## Worked example: electron affinity, minimum direct gap and ionisation energy of films with (10-11) faces

The electron affinity, minimum direct gap and ionisation energy of 6 films with (10-11) faces were calculated with r2SCAN in the unnamed plane-wave code, and the results are collected in the following table.

| crystal | crystal structure | film | electron affinity (eV) | minimum direct gap (eV) | ionisation energy (eV) |
|---|---|---|---|---|---|
| BaCd2As2(10-11) | P-3m1 | 6.9 Å | 3.5 | 0.85 | 4.34 |
| Si(10-11) | P6_3/mmc | 13.2 Å, H-capped | 3.7 | 1.22 | 4.66 |
| CaSnO3(10-11) | R-3 | 4.5 Å | 1.8 | 3.12 | 4.83 |
| Li2Nb2SeO5(10-11) | – | 9 Å, Se at the surface | 4.5 | 2.52 | 6.95 |
| Li2Nb2SO5(10-11) | – | 9 Å, S at the surface | 4.4 | 2.91 | 7.26 |
| LiNbO3(10-11) | – | 9 Å, O at the surface | 3.5 | 4.23 | 7.61 |

Of all the crystals in the table, LiNbO3(10-11) has the highest ionisation energy, 7.61 eV, and BaCd2As2(10-11) the lowest, 4.34 eV. Broadly speaking, the crystals with a higher ionisation energy are also those with a larger minimum direct gap, though the link is a tendency rather than a rule. A case that runs against it is Li2Nb2SeO5(10-11), whose ionisation energy of 6.95 eV exceeds the 4.83 eV of CaSnO3(10-11), while its minimum direct gap of 2.52 eV is smaller than the value for CaSnO3(10-11), 3.12 eV. The 3 crystals that contain niobium have a mean ionisation energy of 7.27 eV, while the others average 4.61 eV.